A look at formation energy, effective electron mass and volume per atom in crystals that contain selenium

None of the numbers below were measured. The formation energy, effective electron mass and volume per atom of these 11 crystals that contain selenium were calculated with r2SCAN in VASP.

| crystal | formation energy (eV/atom) | electron mass (mₑ) | volume per atom (Å³) |
|---|---|---|---|
| KSeCN (Pbcm) | -0.45 | 0.840 | 22.6 |
| BeAg2SnSe4 (I-4) | -0.45 | 0.122 | 24.5 |
| Zr3HfSe2S6 (C2) | -1.63 | 0.232 | 24.6 |
| Zn2Cd2TeSeS2 (Amm2) | -0.73 | 0.133 | 25.4 |
| Mg2HgSe2S (Cmc2_1) | -1.08 | 0.218 | 26.0 |
| Zn2Cd4Se5S (P3m1) | -0.77 | 0.113 | 26.2 |
| Zn4Te3Se (I-42m) | -0.63 | 0.117 | 27.0 |
| Cd2HgTe2Se (I-4m2) | -0.49 | 0.038 | 33.2 |
| Cd5Hg3Te6SeS (P1) | -0.45 | 0.042 | 33.2 |
| Bi2SeSI2 (Pmc2_1) | -0.56 | 0.368 | 34.1 |
| NaLiTaNbSe6 (Amm2) | -0.85 | 0.926 | 34.5 |

Sorting the crystals by volume per atom does not bring any clear order to their formation energies. No crystal in the table exceeds the volume per atom of NaLiTaNbSe6, at 34.5 Å³, and none falls below that of KSeCN, at 22.6 Å³. The volume per atom barely differs between BeAg2SnSe4 (24.5 Å³) and Zr3HfSe2S6 (24.6 Å³), but the formation energy clearly does, at -0.45 eV/atom and -1.63 eV/atom.